Calculated ionisation energy and band gap, films that contain tin

Calculations with HSE03 in VASP gave the ionisation energy and band gap of 8 films that contain tin, which are listed in the table. The structures used here had first been relaxed with PBE.

| crystal | crystal structure | film | ionisation energy (eV) | band gap (eV) |
|---|---|---|---|---|
| SnPb2TeS2(11-20) | P3m1 | 6.5 Å | 4.569 | 0.8 |
| MgSnN2(11-20) | P3m1 | 3.5 Å | 6.185 | 2.1 |
| SnPbSeS(11-20) | R3m | 6.4 Å | 4.566 | 0.7 |
| Si3Sn(11-20) | P3m1 | 8.1 Å, H-capped | 5.057 | 2.0 |
| SnPbSe2(11-20) | R-3m | 4.3 Å | 4.995 | 1.7 |
| SrSnN2(100) | P4/nmm | 6.0 Å | 3.980 | 0.2 |
| ZnSnAsP(010) | Cc | 12.3 Å | 5.299 | 1.0 |
| SnF2(001) | P4_12_12 | 10.6 Å | 6.213 | 4.1 |

The band gap was largest for SnF2(001) and smallest for SrSnN2(100), with values of 4.1 eV and 0.2 eV. Where the band gap was larger, the ionisation energy was mostly higher too. Not every pair followed it. Si3Sn(11-20) had a larger band gap than ZnSnAsP(010) (2.0 eV against 1.0 eV), but an ionisation energy of 5.057 eV, which was lower than the 5.299 eV of ZnSnAsP(010).